The following table holds the distance to the site's neighbours and maximum gap near the Fermi level of 11 point defects in crystals that contain yttrium. Each value was obtained from an LDA calculation in VASP.

```
crystal    crystal structure                      defect  mean distance to neighbours (Å)  max. gap near the Fermi level (eV)
Y3ScO6                    R3  Ba-doped, cell of 30 atoms                             2.61                               4.228
La3YO6                  P3m1  Cl-doped, cell of 30 atoms                             2.89                               3.353
BaY2O4                spinel  Cs-doped, cell of 56 atoms                             2.61                               3.263
LaYTa2O8                  P2   W-doped, cell of 24 atoms                             2.00                               3.105
YAlGaN3                   Cm  Ge-doped, cell of 36 atoms                             1.86                               2.019
Y2O3                    R-3c  As-doped, cell of 30 atoms                             2.94                               1.875
YScAl2N4                P2/m  Zn-doped, cell of 32 atoms                             2.23                               0.755
YScGaN3                 P3m1  Zn-doped, cell of 24 atoms                             2.23                               0.743
YPtSb           half-Heusler                      25% Ge                             2.76                               0.499
Y2Ni2SiTe                R3m  La-doped, cell of 24 atoms                             2.93                               0.357
YScAlN3                 P3m1  Pb-doped, cell of 24 atoms                             2.40                               0.322
```

- At 4.228 eV, the maximum gap near the Fermi level of Ba-doped Y3ScO6 is the largest in the table. At the other end stands Pb-doped YScAlN3, with 0.322 eV.
- Sorting the crystals by distance to the site's neighbours leaves their maximum gaps near the Fermi level without a recognizable pattern.
- The 5 crystals that contain oxygen have a mean maximum gap near the Fermi level of 3.165 eV. The others average 0.782 eV.